# Computed mean nearest-neighbour distance and density for crystals of space group Fd-3m

I calculated the mean nearest-neighbour distance and density of 13 crystals of space group Fd-3m with CHGNet 0.3.0, using the chgnet package, and collect the results in the table below. The mean atomic mass is given for reference and comes from the chemical formula, not from any calculation.

| crystal | mean atomic mass (u) | mean nearest-neighbour distance (Å) | density (g/cm³) |
|---|---|---|---|
| HfTe2 | 145 | 2.8880 | 7.2 |
| Hf3N4 | 84 | 2.1248 | 10.5 |
| Cu | 64 | 2.4998 | 8.5 |
| Ru3O4 | 52 | 2.0070 | 7.7 |
| CsAlO2 | 48 | 2.1827 | 4.6 |
| Ge3N4 | 39 | 1.9436 | 6.3 |
| LiGa | 38 | 2.7175 | 4.1 |
| Cu3O4 | 36 | 1.9522 | 5.9 |
| RbAlO2 | 36 | 2.1562 | 3.6 |
| Fe3O4 | 33 | 1.9682 | 5.0 |
| CuO2 | 32 | 1.9404 | 4.5 |
| KAlO2 | 25 | 2.1459 | 2.5 |
| SiO2 | 20 | 1.6152 | 1.9 |

The calculated density is lowest for SiO2, with 1.9 g/cm³, and highest for Hf3N4, with 10.5 g/cm³. As a rule, though not without exception, a crystal with a higher density also has a higher mean atomic mass here. I find a departure from this tendency in Fe3O4 and LiGa. The density is 5.0 g/cm³ for Fe3O4 and 4.1 g/cm³ for LiGa, so it is higher for Fe3O4, yet the mean atomic mass of Fe3O4, 33 u, is lower than the 38 u of LiGa. That LiGa is less dense than Fe3O4 even though its atoms are heavier is explained by the space they occupy, 15.4 Å³ per atom compared with 11.1 Å³ for Fe3O4. I also find the opposite behaviour for Cu and HfTe2, where the higher density belongs to Cu (8.5 g/cm³, compared with 7.2 g/cm³ for HfTe2) but the mean atomic mass of Cu, 64 u, is lower than the 145 u obtained for HfTe2. The lower density of HfTe2 compared with Cu, despite its heavier atoms, follows from its volume per atom: 33.3 Å³ for HfTe2 against 12.5 Å³ for Cu. In the series KAlO2 2.5 g/cm³, RbAlO2 3.6 g/cm³, CsAlO2 4.6 g/cm³, where only one element changes down a group, the density rises at every step. Splitting the table, the 8 crystals that contain oxygen average 4.5 g/cm³ in density, while the others average 7.3 g/cm³.